## Crystals that contain lead compared by band gap and volume per atom

The table below lists the band gap and volume per atom of 9 crystals that contain lead. All values were calculated with LDA in SIESTA 5.4.2.

```
crystal     structure  band gap (eV)  volume per atom (Å³)
CaTi2PbO6      P4/mmm            1.9                 11.40
YTaPb2F12        C222            4.3                 13.75
Al3GaPb2O8         P1            3.6                 13.84
WPb3O6          Fm-3m            0.0                 15.34
Sn5PbO8           P-1            1.2                 16.20
PbS2           rutile            0.0                 26.10
CdPbS2           P3m1            0.9                 28.57
HgPb3Te3Se       Amm2            0.0                 30.13
GePb         wurtzite            0.0                 31.17
```

The largest volume per atom belongs to GePb (31.17 Å³), and the smallest to CaTi2PbO6 (11.40 Å³). The band gap and the volume per atom tend to move in opposite directions: where the band gap is larger, the volume per atom is mostly smaller. The trend is not followed by CdPbS2 and WPb3O6. The band gap of CdPbS2 is larger (0.9 eV, against 0.0 eV for WPb3O6), while the volume per atom of CdPbS2, at 28.57 Å³, is larger than the 15.34 Å³ of WPb3O6. Averaged over the 4 crystals that contain oxygen, the volume per atom is 14.20 Å³. Over all the others, it is 25.94 Å³.